This table holds calculated effective electron mass, maximum zone-centre phonon frequency without LO shift and Poisson's ratio for 8 crystals of space group P3m1 that contain sulfur. The method is LDA, the program CP2K.

| crystal | electron mass (mₑ) | max. phonon at Γ, no LO shift (cm⁻¹) | Poisson's ratio |
|---|---|---|---|
| GaIn3Se3S | 0.07 | 286.1 | 0.2633 |
| Zn5HgS6 | 0.14 | 354.3 | 0.3276 |
| Sn3SeS5 | 0.31 | 347.9 | 0.2481 |
| Zn3HgSe2S2 | 0.08 | 343.0 | 0.3334 |
| ZnHgS2 | 0.06 | 338.3 | 0.3531 |
| Ga4TeSe2S | 0.11 | 317.5 | 0.2541 |
| SnSeS | 0.28 | 309.9 | 0.2565 |
| Ga4Te2SeS | 0.15 | 302.6 | 0.2726 |

In most cases, the crystals with the higher Poisson's ratio have the smaller effective electron mass. Compare Zn5HgS6 with GaIn3Se3S: Poisson's ratio 0.3276 against 0.2633, effective electron mass 0.14 mₑ against 0.07 mₑ. The Poisson's ratio of Zn5HgS6 is higher, and still its effective electron mass is larger. The Poisson's ratio hardly differs between Ga4TeSe2S (0.2541) and SnSeS (0.2565), while the effective electron mass does (0.11 mₑ against 0.28 mₑ).